### Crystals that contain tungsten and their elastic constant C33, maximum zone-centre phonon frequency without LO shift and elastic constant C12

We consider 9 crystals that contain tungsten. Their elastic constant C33, maximum zone-centre phonon frequency without LO shift and elastic constant C12 were calculated with UPET 0.3.1 at the PET-OMAD-S level and are listed below.

| crystal | structure | C33 (GPa) | max. phonon at Γ, no LO shift (cm⁻¹) | C12 (GPa) |
|---|---|---|---|---|
| CrW3O12 | R-3 | 120.6 | 993.0 | 1 |
| Mg6WSO12 | R-3 | 246.7 | 852.1 | 85 |
| W2Si3C5 | I-4m2 | 371.1 | 841.6 | 105 |
| W2SiC | R-3m | 507.1 | 769.6 | 269 |
| W3Mo5N8 | P-3m1 | 678.4 | 649.7 | 225 |
| WMo2N3 | P-3m1 | 682.3 | 630.5 | 244 |
| TaWMoP3 | P-6 | 428.1 | 403.2 | 132 |
| TaWMo3As5 | P3m1 | 370.8 | 292.9 | 110 |
| TaWGe | P3m1 | 291.0 | 224.0 | 102 |

As the elastic constant C33 increases, the elastic constant C12 mostly increases too. An exception is W2Si3C5. Its elastic constant C33 of 371.1 GPa exceeds the 370.8 GPa of TaWMo3As5, but its elastic constant C12, 105 GPa, is lower than that of TaWMo3As5, 110 GPa. Averaged over the 4 crystals that contain molybdenum, the elastic constant C33 is 539.9 GPa. For the remaining crystals the mean is 307.3 GPa. The elastic constant C33 is highest for WMo2N3, at 682.3 GPa, and lowest for CrW3O12, at 120.6 GPa.